Here you will find 16 crystals of space group Cmmm, each with its volume per atom and minimum direct gap as calculated in Quantum ESPRESSO at the PBEsol level.

```
crystal	volume per atom (Å³)	minimum direct gap (eV)
TlBiI4	46.1	1.0
ZrHfS4	22.4	0.3
GaCuCl4	20.5	0.2
BaO2	16.4	2.1
NbBiO4	14.0	1.4
Nb2O5	13.7	2.2
SnTeO4	13.4	1.7
Ca3CdO4	13.4	2.9
Ba3Ti2SnO9	13.1	2.4
Sn3PbO8	12.6	0.2
Sr3Ti2SnO9	12.3	2.6
Y2Sc5InN8	12.2	0.4
YScGaN3	11.9	0.5
ZrHf2GeO8	11.7	2.4
Ti3SnO8	10.8	1.7
ScAsO4	10.7	0.7
```

With a volume per atom of 11.9 Å³, YScGaN3 is very close to ZrHf2GeO8 at 11.7 Å³. In minimum direct gap, however, the two are well apart, at 0.5 eV and 2.4 eV. Sorting the crystals by volume per atom does not bring any clear order into the minimum direct gap. For the 11 crystals that contain oxygen, the mean minimum direct gap is 1.8 eV, while the other crystals average 0.5 eV.